We calculate the minimum direct gap and effective electron mass of 14 crystals that contain tellurium. We use r2SCAN and run the calculations in VASP. The table below shows the results. r2SCAN+rVV10 provides the relaxed structures. The calculations here start from them. Mean atomic mass is a property of the formula. It is not an output of the calculations.

| crystal | minimum direct gap (eV) | mean atomic mass (u) | electron mass (mₑ) |
|---|---|---|---|
| GeBi3SbTe7 (P3m1) | 0.659 | 143 | 0.164 |
| SnBiSbTe4 (C2/m) | 0.558 | 137 | 0.160 |
| GeBiSb3Te7 (P3m1) | 0.462 | 128 | 0.201 |
| Pb4Sb2Te2S5 (R-3m) | 0.466 | 114 | 0.134 |
| MoTe4Br (P-1) | 1.021 | 114 | 0.441 |
| Sn2TeSe (Pmn2_1) | 0.994 | 111 | 0.220 |
| Y2Ge2Te5 (P-3m1) | 1.032 | 107 | 0.714 |
| MoTeSe (Cm) | 0.911 | 101 | 0.784 |
| As2Te2Se (R-3m) | 0.653 | 97 | 0.100 |
| Sc2GeTe4 (I-4m2) | 0.488 | 96 | 0.444 |
| Sc4GeTe7 (P-3m1) | 1.216 | 95 | 0.667 |
| Ge3Te2Se (P3m1) | 0.728 | 92 | 0.211 |
| Pb3TeO6 (Cmcm) | 1.407 | 85 | 0.543 |
| Sc2TeSe2 (R3m) | 1.385 | 75 | 0.512 |

As a rule, a larger effective electron mass comes with a larger minimum direct gap. The rule is a tendency, not a law. As2Te2Se has an effective electron mass of 0.100 mₑ and a minimum direct gap of 0.653 eV. GeBiSb3Te7 has a larger effective electron mass, 0.201 mₑ. Its minimum direct gap, 0.462 eV, is nonetheless smaller. This pair goes against the trend.

The effective electron mass ranges from 0.100 mₑ for As2Te2Se to 0.784 mₑ for MoTeSe. The 4 crystals that contain antimony have a mean effective electron mass of 0.165 mₑ. The others have a mean of 0.464 mₑ.